### Calculated density, mean nearest-neighbour distance and band gap for crystals of space group Imma that contain zinc

This record gives calculated density, mean nearest-neighbour distance and band gap for 8 crystals of space group Imma that contain zinc. The calculations were run in GPAW with PBEsol. The mean atomic mass listed was obtained from the formula of each crystal.

```
crystal,density (g/cm³),mean nearest-neighbour distance (Å),band gap (eV),mean atomic mass (u)
TiZnO3,5.3,1.932,1.88,32.25
ZnCdSiO4,5.9,1.892,1.09,38.55
MgZnSnO4,5.7,2.006,0.93,38.91
ZnCdGeO4,6.5,1.966,0.72,44.92
MgZnNi,5.9,2.557,0.00,49.46
CaZn2,4.7,2.749,0.00,56.95
MgZnSe2,5.3,2.655,0.00,61.91
ZnCuAg,8.6,2.566,0.00,78.93
```

In most cases, the crystals with the higher mean atomic mass showed the smaller band gap. A mean band gap of 1.16 eV was found for the 4 crystals that contain oxygen, compared with 0.00 eV for the remainder.